### Calculated density of states near the Fermi level and mean nearest-neighbour distance of crystals of space group P3m1

SIESTA calculations with vdW-DF-C09 gave the density of states near the Fermi level and mean nearest-neighbour distance of the 8 crystals of space group P3m1 in the table. The mean atomic mass follows directly from each formula and is not an output of the calculations.

```
crystal      DOS within 0.2 eV of the Fermi level (states/eV per atom)  mean atomic mass (u)  mean nearest-neighbour distance (Å)
Pt2TeSe3                                                         0.564                 125.8                                 2.62
GaGe2SbTe5                                                       0.263                 108.3                                 2.94
Sn3C                                                             0.532                  92.0                                 2.38
ReSnSe2S2                                                        0.526                  87.8                                 2.56
NiPtRuSi6                                                        0.260                  58.2                                 2.40
Ge3C                                                             0.187                  57.5                                 2.15
Si3Ge2Sn2C3                                                      0.213                  50.3                                 2.14
Si3C                                                             0.239                  24.1                                 2.04
```

Sorting by density of states near the Fermi level roughly sorts by mean atomic mass as well, with higher mean atomic masses mostly among crystals of higher density of states near the Fermi level. An exception: Si3C has a higher density of states near the Fermi level than Ge3C (0.239 states/eV per atom against 0.187 states/eV per atom), yet its mean atomic mass is lower (24.1 u against 57.5 u).